Calculated distance to the site's neighbours and substitution energy of chlorine-doped crystals that contain sulfur

The following table gives calculated values for the distance to the site's neighbours and substitution energy of 9 chlorine-doped crystals that contain sulfur. All values come from r2SCAN calculations performed in VASP.

| crystal | crystal structure | defect | mean distance to neighbours (Å) | substitution energy (eV) |
|---|---|---|---|---|
| Zn3Al2S6 | R3 | Cl-doped, cell of 33 atoms | 2.410 | 1.8 |
| PtS | P4_2/mmc | Cl-doped, cell of 32 atoms | 2.419 | 1.7 |
| Zn3SeS2 | P3m1 | Cl-doped, cell of 24 atoms | 2.559 | 1.6 |
| ZnS | zinc blende | Cl-doped, cell of 32 atoms | 2.570 | 2.1 |
| ZnCd4Se2S3 | R3m | Cl-doped, cell of 30 atoms | 2.788 | 0.8 |
| Zr2Sn2Se3S5 | Cm | Cl-doped, cell of 24 atoms | 2.801 | −0.9 |
| Sn2TeS3 | Ima2 | Cl-doped, cell of 24 atoms | 2.855 | −0.6 |
| Cd4Hg2Se5S | P3m1 | Cl-doped, cell of 36 atoms | 2.909 | −0.1 |
| Cd3Hg3Se4S2 | P3m1 | Cl-doped, cell of 36 atoms | 2.931 | −0.2 |

At the upper end of the range of distances to the site's neighbours stands Cl-doped Cd3Hg3Se4S2 with 2.931 Å, and at the lower end Cl-doped Zn3Al2S6 with 2.410 Å. A higher substitution energy is usually accompanied by a smaller distance to the site's neighbours in this table. Not every crystal fits. Cl-doped ZnS has a higher substitution energy than Cl-doped PtS (2.1 eV against 1.7 eV), but a larger distance to the site's neighbours (2.570 Å against 2.419 Å). For the 3 crystals that contain cadmium, the distance to the site's neighbours averages 2.876 Å. The other crystals have a mean value of 2.602 Å. Defect energies are for neutral defects, with atoms exchanged with the pure elements.